## The defect formation energy and outward shift of the neighbours of point defects in crystals that contain selenium

Each of the 14 point defects in crystals that contain selenium below appears with its defect formation energy and outward shift of the neighbours. The values come from calculations with rev-vdW-DF2 in VASP.

| crystal | crystal structure | defect | defect formation energy (eV) | mean outward shift of neighbours (Å) |
|---|---|---|---|---|
| PtSnSe4 | P-3m1 | Pt vacancy, cell of 23 atoms | 3.1 | -0.15 |
| ZrPtSe2S2 | P3m1 | Se-on-S antisite (next to 3 Zr), cell of 24 atoms | 0.5 | 0.03 |
| NbWSe4 | P-6m2 | Se vacancy (next to 3 Nb), cell of 23 atoms | 2.4 | 0.17 |
| NbMoSe3S | P3m1 | Mo-on-Nb antisite, cell of 24 atoms | 0.5 | -0.04 |
| WMoSe3S | P3m1 | Mo-on-Se antisite (site 3 of 6), cell of 36 atoms | 4.7 | -0.15 |
| GeSb2Se4 | R3m | Ge-on-Se antisite (next to 3 Sb), cell of 28 atoms | 1.1 | -0.19 |
| W2TeSe3 | P3m1 | Se-on-Te antisite, cell of 24 atoms | -0.9 | -0.03 |
| NbW3SeS7 | P3m1 | S vacancy (site 7 of 7), cell of 35 atoms | 2.8 | 0.13 |
| W2Se3S | P3m1 | S-on-W antisite (next to 3 S and 3 Se), cell of 24 atoms | 5.5 | 0.09 |
| Ga2TeSe | P6_3mc | Te vacancy, cell of 31 atoms | 2.1 | -0.24 |
| TaMoSe4 | P-6m2 | Mo-on-Se antisite (next to 3 Ta), cell of 24 atoms | 3.7 | -0.09 |
| WMoTeSe3 | P3m1 | Se vacancy (site 1 of 3), cell of 23 atoms | 3.3 | -0.03 |
| TaW3Se8 | Pmm2 | Ta-on-W antisite (site 3 of 3), cell of 24 atoms | -0.7 | 0.03 |
| Hf3SeS5 | P3m1 | S vacancy (site 2 of 5), cell of 35 atoms | 4.3 | 0.06 |

In this set, the defect formation energy does not follow the outward shift of the neighbours in any recognizable way. The defect formation energy ranges from -0.9 eV for the Se-on-Te antisite in W2TeSe3 to 5.5 eV for the S-on-W antisite in W2Se3S.